# Computed elastic constant C11 and bulk modulus for crystals of space group P-62m

The table lists 18 crystals of space group P-62m with their elastic constant C11 and bulk modulus. All values were calculated with MACE-MPA-0 in MACE.

| crystal | C11 (GPa) | bulk modulus (GPa) |
|---|---|---|
| CoMoSi | 372.76 | 261.78 |
| InPd5 | 200.79 | 142.38 |
| LiY3Se2S3 | 53.15 | 38.46 |
| PdWGe | 327.44 | 255.35 |
| Ti6SiGe2 | 265.21 | 151.53 |
| LaInAu | 94.64 | 65.10 |
| Ni2As | 221.16 | 154.61 |
| Zr3Al3NiCu2 | 178.70 | 119.99 |
| LaRhSb | 124.68 | 90.47 |
| Mn3Co3Sb2As | 168.95 | 110.86 |
| Ni6SiGe2 | 286.57 | 180.19 |
| ThZnIr | 162.51 | 118.07 |
| LiAg2 | 76.15 | 50.56 |
| ThCdIr | 142.10 | 114.95 |
| Zr6TiTe2 | 152.90 | 107.48 |
| Ni6BAs2 | 269.17 | 180.46 |
| NiRu2 | 469.28 | 279.85 |
| Hf3P2S3 | 205.78 | 101.65 |

Of all crystals in the table, NiRu2 has the highest bulk modulus and LiY3Se2S3 the lowest. The elastic constant C11 and the bulk modulus tend to rise together. A higher elastic constant C11 usually comes with a higher bulk modulus. Hf3P2S3 and ThZnIr go against this. Hf3P2S3 has a higher elastic constant C11 (205.78 GPa against 162.51 GPa), yet its bulk modulus is lower (101.65 GPa against 118.07 GPa). The 3 crystals that contain silicon have a mean bulk modulus of 197.83 GPa. The others have a mean of 128.68 GPa.